### Calculated density, band gap and mean nearest-neighbour distance of crystals that contain oxygen

Calculations with LDA in GPAW provided the density, band gap and mean nearest-neighbour distance of 13 crystals that contain oxygen, which are listed in the table below. The mean atomic mass follows from the chemical formula, so it does not depend on the calculations. With LDA, calculated volumes are usually slightly too small, and the densities correspondingly slightly too high. Calculations such as these cannot establish that every crystal here can be made, and some of the crystals exist only on paper.

```
crystal    structure  density (g/cm³)  band gap (eV)  mean nearest-neighbour distance (Å)  mean atomic mass (u)
Sc2TiSiO7         Cm             3.54          4.184                               1.7667                  25.3
Hf2SiSnO8      I-4m2             7.54          3.697                               1.8247                  52.6
LuYAl2O6       I-42m             7.12          3.708                               1.9383                  41.4
YAlO3           P3m1             4.78          3.097                               1.9534                  32.8
Hf3TiO8        I-42m             9.42          3.409                               1.9617                  59.3
SrTi2PbO6      I-42m             6.96          1.786                               2.0754                  48.7
HfO2            Pnma            12.27          3.190                               2.1192                  70.2
RbAlO2         Fd-3m             3.77          3.363                               2.1233                  36.1
TaPbNO2       P4/mmm            11.20          0.229                               2.1584                  86.8
Cs2NbSbO6      Fm-3m             7.18          1.567                               2.1852                  57.6
Ba2TaSbO6      Fm-3m             7.53          1.628                               2.1958                  67.3
CsGaO2         Fd-3m             5.15          2.798                               2.2497                  58.7
RbLaO2          R-3m             5.69          3.196                               2.5525                  64.1
```

In general, a larger mean nearest-neighbour distance goes with a smaller band gap, although the trend is not strict. The trend does not hold for RbLaO2 and SrTi2PbO6. Although the mean nearest-neighbour distance of RbLaO2 is larger, at 2.5525 Å compared with 2.0754 Å, its band gap is larger: 3.196 eV against 1.786 eV.

Likewise, RbAlO2 has a larger mean nearest-neighbour distance than YAlO3 (2.1233 Å versus 1.9534 Å), while its band gap is larger, at 3.363 eV against 3.097 eV. Among these crystals, RbLaO2 has the largest mean nearest-neighbour distance, at 2.5525 Å, and Sc2TiSiO7 the smallest, at 1.7667 Å.